This table collects the calculated density of states at the Fermi level, net spin moment per atom and formation energy of 6 crystals that contain zinc. All values come from PBE calculations carried out in GPAW 26.7.0.

| crystal | structure | DOS at the Fermi level (states/eV per atom) | net moment per atom (μB) | formation energy (eV/atom) |
|---|---|---|---|---|
| Zn2FeRu3Pb2 | I4mm | 0.9 | 0.37 | 0.37 |
| ZnCrGaFe | P4mm | 0.5 | 1.23 | 0.09 |
| Zn2FeRu3Ge2 | I4mm | 0.8 | 0.31 | -0.06 |
| Zn2FeRu3Si2 | I4mm | 0.8 | 0.28 | -0.28 |
| ZnCuO2 | P3m1 | 0.7 | 0.16 | -0.86 |
| MgZn2CuO4 | P-42m | 0.8 | 0.12 | -1.40 |

Where the net spin moment per atom is larger, the formation energy is generally higher too. Compare ZnCrGaFe with Zn2FeRu3Pb2: the net spin moment per atom is 1.23 μB for ZnCrGaFe and 0.37 μB for Zn2FeRu3Pb2, so larger for ZnCrGaFe, whereas the formation energy of ZnCrGaFe, 0.09 eV/atom, is lower than that of Zn2FeRu3Pb2, 0.37 eV/atom. At 1.23 μB, the net spin moment per atom of ZnCrGaFe is the largest in the table. The net spin moment per atom of MgZn2CuO4, at 0.12 μB, is the smallest.